**Tabulated maximum zone-centre phonon frequency without LO shift, lattice parameter a and minimum optical phonon frequency of crystals with the hcp structure**

This memo reports the maximum zone-centre phonon frequency without LO shift, lattice parameter a and minimum optical phonon frequency of 9 crystals with the hcp structure. All values were calculated with MACE-MPA-0 using MACE.

```
crystal	max. phonon at Γ, no LO shift (cm⁻¹)	a (Å)	min. optical phonon at Γ (cm⁻¹)
Yb	63.6	3.837	21
Lu	71.0	3.486	53
Cd	84.7	3.030	30
Ti	115.4	2.919	111
Ta	122.2	2.892	-66
Nb	195.2	2.861	-62
Al	234.0	2.830	126
W	142.4	2.759	-51
Rh	222.3	2.712	125
```

The maximum zone-centre phonon frequency without LO shift tends to decrease as the lattice parameter a increases. Crystals whose lattice parameter a is larger mostly show a lower maximum zone-centre phonon frequency without LO shift. This does not hold for Nb and W. The lattice parameter a is 2.861 Å for Nb and 2.759 Å for W, whereas the maximum zone-centre phonon frequency without LO shift is 195.2 cm⁻¹ for Nb and 142.4 cm⁻¹ for W, so that the maximum zone-centre phonon frequency without LO shift of Nb is higher. At 3.837 Å, the lattice parameter a of Yb is the largest in this set. That of Rh, at 2.712 Å, is the smallest.

In the table of phonon frequencies, negative entries denote imaginary frequencies, which indicate that the structure is not stable in this form.